# Computed mean nearest-neighbour distance and surface energy of films with (11-20) faces

This table holds mean nearest-neighbour distance and surface energy of 12 films with (11-20) faces. None of it is measured. I calculated everything with PET-MAD-S 1.6+D3(BJ) in UPET.

| crystal | crystal structure | film | mean nearest-neighbour distance (Å) | surface energy (J/m²) |
|---|---|---|---|---|
| ZnSe(11-20) | wurtzite | 4.0 Å | 2.3723 | 0.480 |
| ZnInAsSe(11-20) | R3m | 4.2 Å | 2.4388 | 0.521 |
| AlGa2InSb4(11-20) | P3m1 | 4.4 Å | 2.6318 | 0.548 |
| CdZnS2(11-20) | R3m | 5.9 Å | 2.3267 | 0.619 |
| AlGaSbP(11-20) | R3m | 4.1 Å | 2.3842 | 0.677 |
| Al3GaSb4(11-20) | R3m | 8.8 Å | 2.6444 | 0.759 |
| In5As3P2(11-20) | R3m | 6.5 Å | 2.5670 | 0.801 |
| GaAlP2(11-20) | P3m1 | 3.8 Å | 2.2862 | 0.869 |
| SrBi2O6(11-20) | P-31m | 8.4 Å | 2.1069 | 1.238 |
| Al2CS(11-20) | P3m1 | 5.2 Å | 1.9861 | 1.522 |
| YAlO3(11-20) | R-3c | 8.0 Å | 1.9275 | 1.803 |
| AlBN2(11-20) | R3m | 4.3 Å | 1.5679 | 1.933 |

Crystals with a higher surface energy mostly have a smaller mean nearest-neighbour distance. Compare Al3GaSb4(11-20) and ZnSe(11-20). The surface energy of Al3GaSb4(11-20) is higher (0.759 J/m² against 0.480 J/m²), but its mean nearest-neighbour distance, 2.6444 Å, is larger than that of ZnSe(11-20), 2.3723 Å. The tendency fails likewise for In5As3P2(11-20) and CdZnS2(11-20). Of the two, In5As3P2(11-20) has the higher surface energy (0.801 J/m² versus 0.619 J/m²), but its mean nearest-neighbour distance is larger, at 2.5670 Å versus 2.3267 Å.